## Table of maximum shift of a host atom, outward shift of the neighbours and defect formation energy for point defects in crystals that contain titanium

The table lists the maximum shift of a host atom, outward shift of the neighbours and defect formation energy of 12 point defects in crystals that contain titanium. All values were calculated with PET-OMat-S in UPET 0.3.1.

| crystal | crystal structure | defect | max. shift of a host atom (Å) | mean outward shift of neighbours (Å) | defect formation energy (eV) |
|---|---|---|---|---|---|
| TiZn3AgP4 | P-43m | Ti-on-P antisite, cell of 36 atoms | 2.293 | 0.400 | −2.469 |
| HfTiO4 | I-4m2 | Ti vacancy, cell of 29 atoms | 0.812 | 0.180 | 15.471 |
| TiMoN2 | C2/m | N vacancy (next to 2 Mo and 4 Ti), cell of 31 atoms | 0.145 | 0.051 | 2.772 |
| TiTaC2 | R-3m | Ta-on-Ti antisite, cell of 28 atoms | 0.021 | 0.013 | 0.554 |
| TiTa2NbCo8 | P3m1 | Nb-on-Ta antisite (next to 12 Co, 1 Nb and 3 Ti), cell of 36 atoms | 0.010 | 0.003 | 0.220 |
| ZrHf2TiO8 | P-42m | Ti-on-Hf antisite, cell of 24 atoms | 0.166 | −0.006 | 2.132 |
| TiTaW | Imma | W-on-Ta antisite, cell of 36 atoms | 0.019 | −0.012 | 0.640 |
| TiNbMoSi6 | P2 | Ti-on-Nb antisite, cell of 36 atoms | 0.044 | −0.023 | −0.081 |
| Ti3TaSi4 | Pmmm | Ta vacancy, cell of 31 atoms | 0.129 | −0.052 | 1.500 |
| Ti2Zn | I4/mmm | Ti vacancy, cell of 26 atoms | 0.250 | −0.056 | 2.144 |
| TiIrSi2 | Pmc2_1 | Si vacancy (next to 4 Ir, 2 Si and 3 Ti), cell of 31 atoms | 0.426 | −0.066 | 0.279 |
| TiPbSb2 | R3m | Pb vacancy, cell of 27 atoms | 0.724 | −0.398 | 0.813 |

For the Ti-on-P antisite in TiZn3AgP4, the outward shift of the neighbours is 0.400 Å. No other crystal here reaches that. At the other end stands the Pb vacancy in TiPbSb2, with −0.398 Å. The table shows no clear relation between the outward shift of the neighbours and the maximum shift of a host atom.

Each defect is neutral. Its energy assumes that atoms go to or come from the pure elements.